The table below lists the density, transverse speed of sound, mean nearest-neighbour distance and shear modulus of 12 crystals that contain sulfur, which I calculated with PET-MAD-S 1.6+D3(BJ) in UPET 0.3.1.

```
crystal              density (g/cm³)  transverse speed of sound (km/s)  mean nearest-neighbour distance (Å)  shear modulus (GPa)
Cd6SeS5 (P3m1)                  4.96                               1.7                               2.5399                   14
MgHgS2 (P-4m2)                  5.01                               1.8                               2.4697                   16
Zn3Te2S (I-4m2)                 5.38                               2.3                               2.4987                   28
HfSnS4 (Imma)                   5.14                               2.4                               2.5514                   29
Zn2GeSe2S2 (P-42m)              4.51                               2.4                               2.3072                   27
Zn2Cd2SiGeS8 (C2/m)             4.34                               2.5                               2.3662                   27
Zr3HfSn4S16 (P2/m)              4.29                               2.5                               2.5581                   27
Al4Cu4Te3SeS4 (P1)              4.60                               2.5                               2.3557                   30
Al4Cu4TeSe3S4 (P1)              4.39                               2.6                               2.3273                   31
ZnBeGaCuS4 (I-4)                4.01                               3.2                               2.1788                   41
IrPS (Pmn2_1)                   9.10                               3.5                               2.2508                  113
MgS (rock salt)                 2.70                               4.6                               2.5877                   58
```

Crystals with a higher transverse speed of sound mostly had a higher shear modulus as well. One exception was Zn2Cd2SiGeS8: its transverse speed of sound was higher than that of HfSnS4 (2.5 km/s against 2.4 km/s), yet its shear modulus was lower (27 GPa against 29 GPa). MgS had the highest transverse speed of sound in the table (4.6 km/s), and Cd6SeS5 had the lowest transverse speed of sound (1.7 km/s).